Calculated degree of spin polarisation near the Fermi level, density, volume per atom and maximum atomic spin moment of crystals of space group Pm

The following table holds calculated degree of spin polarisation near the Fermi level, density, volume per atom and maximum atomic spin moment for 9 crystals of space group Pm. We run all calculations with PBEsol in VASP.

| crystal | degree of spin polarisation (%) | density (g/cm³) | volume per atom (Å³) | max. spin moment of an atom (μB) |
|---|---|---|---|---|
| MgZn2CuO4 | 70.42 | 5.0 | 11.737 | 0.560 |
| VPt4Si3 | 25.51 | 12.8 | 14.849 | 1.499 |
| NiPt2RuSi4 | 0.02 | 10.0 | 13.810 | 0.182 |
| ZrVW2Si4 | 8.75 | 8.9 | 14.475 | 0.406 |
| Co5Pd3 | 63.11 | 10.5 | 12.149 | 1.820 |
| VPd3Pt2Si3 | 12.88 | 11.0 | 14.150 | 1.784 |
| Co3Ni3Pt2 | 70.66 | 13.0 | 11.879 | 1.794 |
| Fe3CoB4 | 74.19 | 7.3 | 7.686 | 1.194 |
| Fe2Co2BC | 55.38 | 7.6 | 9.218 | 1.712 |

Of all crystals in the table, Fe3CoB4 has the highest degree of spin polarisation near the Fermi level (74.19 %) and NiPt2RuSi4 the lowest (0.02 %). The table shows a tendency for degree of spin polarisation near the Fermi level to fall where volume per atom rises.

Compare VPt4Si3 with NiPt2RuSi4: VPt4Si3 has the larger volume per atom, 14.849 Å³ against 13.810 Å³, while its degree of spin polarisation near the Fermi level of 25.51 % is higher than the 0.02 % of NiPt2RuSi4. We see the same break for Co3Ni3Pt2 compared with Fe2Co2BC. The volume per atom of Co3Ni3Pt2 is larger, at 11.879 Å³ against 9.218 Å³ for Fe2Co2BC, while its degree of spin polarisation near the Fermi level is higher, at 70.66 % against 55.38 %. For the 4 crystals that contain silicon, the mean degree of spin polarisation near the Fermi level is 11.79 %. For all others it is 66.75 %.